## Values of gap between filled and empty levels and maximum atomic spin moment for a set of point defects in crystals that contain gallium

Here we have 10 point defects in crystals that contain gallium. For each one the table gives the gap between filled and empty levels and maximum atomic spin moment. These are calculated values, from r2SCAN runs in VASP.

```
crystal,crystal structure,defect,gap between filled and empty levels (eV),max. spin moment of an atom (μB)
GaP,wurtzite,4.17% Se,0.00,0.200
GaCuO2,Pna2_1,"Pb-doped, cell of 32 atoms",0.06,0.361
Ga3InN4,P6_3mc,"Ga interstitial, cell of 49 atoms",0.00,0.172
GaIn5Se6,–,"In vacancy (site 4 of 5), sheet, cell of 35 atoms",0.00,0.117
MgGaInO4,R3m,"Cd-doped, cell of 28 atoms",0.00,0.161
GaCuW2O8,P2,12.5% N,1.00,0.634
ZnGa2O4,spinel,"Zn vacancy, cell of 27 atoms",0.21,0.423
AlGa2In3P6,P3m1,"P vacancy (site 5 of 6), cell of 35 atoms",0.00,0.122
Ga2O3,R-3c,16.7% N,1.15,0.574
Ga3In2As4P,R3m,"Fe-doped, cell of 30 atoms",0.09,3.585
```

The maximum atomic spin moment and the gap between filled and empty levels tend to rise together in this table. A crystal with a larger maximum atomic spin moment will most often have a larger gap between filled and empty levels. A few may break the pattern. Here is a case that breaks the rule. Fe-doped Ga3In2As4P has a maximum atomic spin moment of 3.585 μB, Ga2O3 with 16.7% N one of 0.574 μB. So the maximum atomic spin moment is larger for Fe-doped Ga3In2As4P. Its gap between filled and empty levels is 0.09 eV, though, and that is smaller than 1.15 eV for Ga2O3 with 16.7% N.